### Calculated lattice parameter c and mean nearest-neighbour distance for crystals of space group Pnnm that contain selenium

This table collects calculated lattice parameter c and mean nearest-neighbour distance for 7 crystals of space group Pnnm that contain selenium. The method throughout is r2SCAN, and the program is VASP 6.6.1.

```
crystal,c (Å),mean nearest-neighbour distance (Å)
FeSe2,3.58,2.3609
NiSe2,3.65,2.4379
PdSe2,3.95,2.4604
OsSe2,3.81,2.4628
PtSe2,3.86,2.5281
LaAuSe2,4.61,2.5903
InSe,4.14,2.6488
```

As a rule, crystals with a larger lattice parameter c also have a larger mean nearest-neighbour distance, though the tendency is not strict. One exception is PdSe2. Its lattice parameter c is larger than that of OsSe2 (3.95 Å against 3.81 Å), yet its mean nearest-neighbour distance is smaller (2.4604 Å against 2.4628 Å).

Of the crystals listed, InSe has the largest mean nearest-neighbour distance, at 2.6488 Å, and FeSe2 has the smallest mean nearest-neighbour distance, at 2.3609 Å. A simple case is the series NiSe2 2.4379 Å, PdSe2 2.4604 Å, PtSe2 2.5281 Å: one element steps down its group, and with every step the mean nearest-neighbour distance rises.